For 16 crystals of the CdI2 type, the formation energy and lattice parameter c were calculated with PBEsol, using Quantum ESPRESSO. The results are given in the following table. Unlike the other columns, the mean atomic mass was derived from the formula of each crystal rather than calculated.

```
crystal  formation energy (eV/atom)  c (Å)  mean atomic mass (u)
NbRe2                          0.13  7.000                 155.1
Hf2O                          −1.82  5.073                 124.3
TaMo2                         −0.11  2.778                 124.3
Ga2Pb                          0.10  6.446                 115.5
NbMo2                          0.30  6.176                  94.9
Al2Pb                          0.24  7.374                  87.1
Nb2Ge                         −0.03  5.562                  86.1
TiNb2                          0.00  2.824                  77.9
MnCo2                          0.08  5.937                  57.6
Al2In                          0.14  7.469                  56.3
Al2Cd                          0.08  7.387                  55.5
Al2Ga                          0.01  7.048                  41.2
ZnAl2                          0.01  6.894                  39.8
Al2Cu                         −0.10  6.170                  39.2
Al2Ni                         −0.30  6.049                  37.6
Al2Si                          0.10  6.671                  27.3
```

On the whole, the lattice parameter c increased with the formation energy, so that crystals with a higher formation energy mostly had a larger lattice parameter c. This did not hold for NbMo2 and Al2Cd. The formation energy of NbMo2, 0.30 eV/atom, exceeded that of Al2Cd, 0.08 eV/atom, but the lattice parameter c of NbMo2 was smaller, at 6.176 Å against 7.387 Å. For the rest of the table the mean lattice parameter c was 5.224 Å, whereas for the 8 crystals that contain aluminium it was 6.883 Å.